Calculated band gap and ionisation energy of single layers

The table lists the band gap and ionisation energy of 15 single layers. All values were calculated with LAK in VASP. The crystal structures were relaxed with r2SCAN before these calculations.

\begin{tabular}{lrr}
\hline
crystal & band gap (eV) & ionisation energy (eV) \\
\hline
BiAs5Te7Se2 & 0.643 & 5.02 \\
CrAsS4 & 1.023 & 6.44 \\
PbSb2Te4 & 1.038 & 5.09 \\
Cr2AsPS8 & 1.140 & 6.38 \\
Pb3Bi2Sb4Te12 & 1.155 & 5.20 \\
PbBi2Te4 & 1.441 & 5.53 \\
Mo2TeSe3 & 1.454 & 5.28 \\
Mo2TeSe2S & 1.496 & 5.38 \\
Mo2TeS3 & 1.574 & 5.58 \\
CrPS4 & 1.679 & 6.30 \\
CrClO & 1.877 & 6.75 \\
In4Te2SeS & 1.942 & 5.90 \\
ZrMo2O8 & 3.790 & 9.21 \\
Ge3Sb2O9 & 4.829 & 6.65 \\
MgAl2H8 & 5.392 & 8.24 \\
\hline
\end{tabular}

There is a trend in the table. Crystals with a higher ionisation energy tend to have a larger band gap. Compare CrAsS4 with Mo2TeSe2S. The ionisation energy is higher for CrAsS4 (6.44 eV) than for Mo2TeSe2S (5.38 eV). But the band gap of CrAsS4 (1.023 eV) is smaller than that of Mo2TeSe2S (1.496 eV).

A similar ionisation energy does not mean a similar band gap. CrClO and Ge3Sb2O9 have 6.75 eV and 6.65 eV for ionisation energy. For band gap they have 1.877 eV and 4.829 eV. The ionisation energy is highest for ZrMo2O8, at 9.21 eV. It is lowest for BiAs5Te7Se2, at 5.02 eV. Taking only the 8 crystals that contain tellurium, the mean ionisation energy is 5.37 eV. Taking all the others, it is 7.14 eV.